## Effective hole mass and minimum direct gap of crystals that contain cadmium

The table below lists effective hole mass and minimum direct gap for 12 crystals that contain cadmium, calculated with rev-vdW-DF2 in Quantum ESPRESSO. Unlike the other columns, the mean atomic mass was not calculated but derived from the formula.

```
crystal    structure  mean atomic mass (u)  hole mass (mₑ)  minimum direct gap (eV)
CdSn3O4         P3m1                  66.6             0.5                    0.780
CdSnS2           R3m                  73.8             0.8                    0.902
Mg2CdSnO4         Pm                  43.0             0.6                    1.013
MgCdSn2O4         Pm                  54.8             1.2                    1.240
CdSn3O4         P4mm                  66.6             0.9                    1.249
CdSnO2        P4/nmm                  65.8             0.8                    1.321
MgCdO2        P4/nmm                  42.2             0.7                    1.423
CdPb2I6         P3m1                 143.1             0.9                    2.009
CdSnI3Br          Cm                 115.3             0.9                    2.180
CdPbBr4         P2/m                 106.5             1.2                    2.908
CdMoTeO6     P-42_1m                  48.0             1.8                    3.159
HfCdCl6         R-3m                  63.0             4.0                    3.714
```

In general, the minimum direct gap is larger where the effective hole mass is larger. Against the tendency, MgCdSn2O4 shows a larger effective hole mass than MgCdO2 (1.2 mₑ against 0.7 mₑ) together with a smaller minimum direct gap (1.240 eV against 1.423 eV). Averaged over the 7 crystals that contain tin, the minimum direct gap is 1.241 eV, against 2.643 eV for the remaining crystals. Calculations of this kind do not show whether all of these crystals can be made, and some of them exist only on paper.